## Computed median optical transition energy and extinction coefficient at 193 nm across crystals of three elements

This table covers 9 crystals of three elements. Their median optical transition energy and extinction coefficient at 193 nm come from r2SCAN (shifted to the HSE06 gap) calculations run in VASP 6.6.1. The mean atomic mass column is derived from each formula rather than computed.

\begin{tabular}{lrrrr}
\hline
crystal & structure & median optical transition energy (eV) & extinction coefficient at 193 nm & mean atomic mass (u) \\
\hline
Ge3Te2Se & I4/mmm & 1.6 & 1.26 & 92.01 \\
Pb3Te2Se & I4/mmm & 2.6 & 1.17 & 159.30 \\
W3MoO12 & I4mm & 5.8 & 1.81 & 52.47 \\
CuInS2 & P-4m2 & 6.0 & 1.48 & 60.62 \\
AgGaS2 & I4/mcm & 6.4 & 2.12 & 60.43 \\
AgGaS2 & I-42d & 7.0 & 1.46 & 60.43 \\
HfPbO3 & cubic perovskite & 7.3 & 1.30 & 86.74 \\
Bi2TeO6 & Cmce & 8.3 & 1.24 & 71.28 \\
SrBi2O6 & P-31m & 8.7 & 0.58 & 66.84 \\
\hline
\end{tabular}

Where the extinction coefficient at 193 nm is higher, the mean atomic mass is usually lower. The tendency fails for Ge3Te2Se and SrBi2O6. Although Ge3Te2Se has the higher extinction coefficient at 193 nm, 1.26 against 0.58, its mean atomic mass of 92.01 u is higher than the 66.84 u of SrBi2O6.